## Maximum shift of a host atom, maximum gap near the Fermi level, defect formation energy and outward shift of the neighbours of zinc vacancies

This section reports calculated values of the maximum shift of a host atom, maximum gap near the Fermi level, defect formation energy and outward shift of the neighbours for 11 zinc vacancies. All calculations were carried out in GPAW at the PBE level.

```
crystal	crystal structure	defect	max. shift of a host atom (Å)	max. gap near the Fermi level (eV)	defect formation energy (eV)	mean outward shift of neighbours (Å)
MgZnF4	Cmmm	Zn vacancy, −2% biaxial strain in the (001) plane, cell of 23 atoms	0.2	5.444	8.4	0.122
ZnGeCl6	–	Zn vacancy, sheet, cell of 31 atoms	0.1	2.370	5.2	0.044
ZnS	wurtzite	Zn vacancy, −1% biaxial strain in the (0001) plane, cell of 35 atoms	0.1	2.128	4.0	-0.057
Zn2HgS3	P6_3mc	Zn vacancy (site 1 of 2), cell of 35 atoms	0.1	0.814	3.7	0.023
ZnGeP2	I-42d	Zn vacancy, cell of 31 atoms	0.2	1.119	2.9	-0.157
K4ZnP2	R-3m	Zn vacancy, cell of 27 atoms	0.1	0.496	2.8	-0.101
Zn2TeSe	P3m1	Zn vacancy (site 5 of 6), cell of 35 atoms	0.2	0.418	2.1	-0.195
ZnCo2S4	spinel	Zn vacancy, cell of 27 atoms	0.0	0.450	2.1	-0.006
Zn5TeC2	P-62m	Zn vacancy (site 2 of 2), −2% biaxial strain in the (0001) plane, cell of 23 atoms	0.3	0.388	1.8	0.034
ZnTe	Imm2	Zn vacancy, −3% biaxial strain in the (110) plane, cell of 31 atoms	0.2	1.161	1.2	-0.221
ZnO	Immm	Zn vacancy, −1% biaxial strain in the (110) plane, cell of 31 atoms	0.2	0.908	1.1	0.153
```

Of all crystals listed, the Zn vacancy in ZnO shows the largest outward shift of the neighbours (0.153 Å). At the other end of the range stands the Zn vacancy in ZnTe, with -0.221 Å. Comparing the columns for maximum gap near the Fermi level and outward shift of the neighbours reveals no consistent trend. Averaged over the 3 crystals that contain tellurium, the outward shift of the neighbours is -0.127 Å. The average for the other crystals is 0.003 Å.

The defects are neutral, and their energies are for atoms exchanged with the pure elements.